This report covers 11 crystals of two elements. Their Fermi velocity and density of states near the Fermi level were obtained from WC calculations carried out in Elk and are given in the following table. The geometries were not relaxed in the present calculations. They had been relaxed earlier with PBEsol. Unlike the other columns, the mean atomic mass was not calculated but derived from the formula.

```
crystal	structure	mean atomic mass (u)	mean Fermi velocity (×10⁵ m/s)	DOS within 0.2 eV of the Fermi level (states/eV per atom)
TiAl3	P4/mmm	32.20	3.848	0.8
AlCu	Pmmn	45.26	7.932	0.3
LaH2	fluorite	46.98	5.070	0.3
Ti3Cu	Cu3Au type	51.79	1.658	1.7
MoN	NiAs type	54.98	6.974	0.5
LiAg	CsCl type	57.41	10.175	0.3
LaO	rock salt	77.45	7.099	0.5
NiMo2	fluorite	83.53	3.616	1.3
Co3Pt	Cu3Au type	92.97	3.294	1.2
In2Cu	CdI2 type	97.73	11.126	0.3
InSn3	Fm-3m	117.74	10.711	0.6
```

The table shows a tendency for the Fermi velocity to decrease as the density of states near the Fermi level increases, though not without exceptions. The comparison of InSn3 with LaH2 runs against this tendency. Although the density of states near the Fermi level of InSn3 is higher, at 0.6 states/eV per atom compared with 0.3 states/eV per atom, its Fermi velocity of 10.711 ×10⁵ m/s is higher than the 5.070 ×10⁵ m/s of LaH2.